The table below lists the maximum zone-centre phonon frequency without LO shift, band gap and electronic permittivity of 6 crystals that contain strontium, all calculated with PBEsol in VASP.

| crystal | structure | max. phonon at Γ, no LO shift (cm⁻¹) | band gap (eV) | electronic relative permittivity |
|---|---|---|---|---|
| SrCa2Sb2 | P-3m1 | 189.89 | 1.0 | 8.3 |
| SrCl2 | Pnnm | 229.81 | 5.3 | 2.7 |
| Sr3ZnO4 | Cmmm | 486.57 | 1.9 | 4.5 |
| SrHfO3 | Amm2 | 597.27 | 3.7 | 4.4 |
| Sr4SnPbO8 | C2/m | 676.00 | 2.0 | 4.3 |
| Sr2SnO4 | I4/mmm | 698.31 | 2.8 | 4.0 |

As a rule, a higher electronic permittivity tends to come with a smaller band gap in this table, though not in every case. A departure from this is found for SrHfO3 and Sr4SnPbO8. Although the electronic permittivity of SrHfO3 is higher (4.4 versus 4.3), its band gap is larger (3.7 eV versus 2.0 eV). Reading down the band gap column, SrCl2 has the largest value at 5.3 eV, and SrCa2Sb2 has the smallest at 1.0 eV.

The band gaps here come from PBEsol, which usually gives values smaller than measured.